Below you'll find maximum gap near the Fermi level and distance to the site's neighbours for 10 point defects in crystals that contain lead. These are calculated values (r2SCAN+rVV10, run in the unnamed plane-wave code).

| crystal | crystal structure | defect | max. gap near the Fermi level (eV) | mean distance to neighbours (Å) |
|---|---|---|---|---|
| PbTe | rock salt | Zn-doped, cell of 32 atoms | 0.948 | 3.179 |
| PbSe | rock salt | 6.25% Na | 0.475 | 3.032 |
| CaHf2PbO6 | Imm2 | La-doped, cell of 40 atoms | 3.751 | 2.478 |
| ScTaPb2O6 | Pmm2 | Bi-doped, cell of 40 atoms | 2.826 | 2.501 |
| SnPb5Te4S2 | Pm | Sb-doped, cell of 24 atoms | 0.388 | 3.063 |
| Al2PbO4 | Ama2 | Ga-doped, cell of 42 atoms | 4.322 | 1.832 |
| CaMo2PbO8 | I-4 | V-doped, cell of 24 atoms | 2.342 | 1.729 |
| Ti3PbO8 | Cmmm | Al-doped, cell of 48 atoms | 1.555 | 1.940 |
| Ti3Pb2O8 | C2/m | Ga-doped, cell of 26 atoms | 1.994 | 1.843 |
| Pb4SeS3 | Cmmm | 12.5% Al, +1.5% biaxial strain in the (001) plane | 0.671 | 2.774 |

The largest distance to the site's neighbours here belongs to Zn-doped PbTe, at 3.179 Å. The smallest distance to the site's neighbours belongs to V-doped CaMo2PbO8, at 1.729 Å. There is a general tendency for the distance to the site's neighbours to be smaller where the maximum gap near the Fermi level is larger, with some exceptions. Zn-doped PbTe doesn't fit that tendency. Its maximum gap near the Fermi level is larger than that of PbSe with 6.25% Na (0.948 eV against 0.475 eV), yet its distance to the site's neighbours is larger (3.179 Å against 3.032 Å). Averaged over the 6 crystals that contain oxygen, the distance to the site's neighbours is 2.054 Å, compared with 3.012 Å for the others.